Results for crystals that contain iodine: density, Young's modulus and volume per atom

The table below holds the density, Young's modulus and volume per atom of 10 crystals that contain iodine. All values were calculated with SevenNet-l3i5+D3(BJ) in SevenNet.

```
crystal     structure  density (g/cm³)  Young's modulus (GPa)  volume per atom (Å³)
YTaIBr7            P1              4.8                     14                 33.40
Cs2SnI4Br2     I4/mmm              4.7                     12                 41.05
Cs2SI3Br3         R3m              4.4                      8                 38.45
CuAgI2           P3m1              5.9                     19                 30.15
CdPb2I6          P3m1              6.0                     14                 39.45
Bi2PICl2       Pmn2_1              5.8                     22                 30.70
LaY3I4O4         I4mm              5.6                     48                 24.17
Sn2I3Br          P3m1              5.0                     13                 38.64
Mg2SbI            R3m              3.7                     23                 33.25
Cs2HfI3Cl3        R3m              4.4                     12                 38.86
```

The Young's modulus of LaY3I4O4, 48 GPa, is the highest in the table, and that of Cs2SI3Br3, 8 GPa, is the lowest. Crystals with a larger volume per atom tend to have a lower Young's modulus. A counterexample is CdPb2I6, whose volume per atom of 39.45 Å³ is larger than the 38.45 Å³ of Cs2SI3Br3, while its Young's modulus, 14 GPa, is higher than the 8 GPa found for Cs2SI3Br3.

Some of these crystals exist only on paper, and calculations of this kind cannot show whether all of them can be made.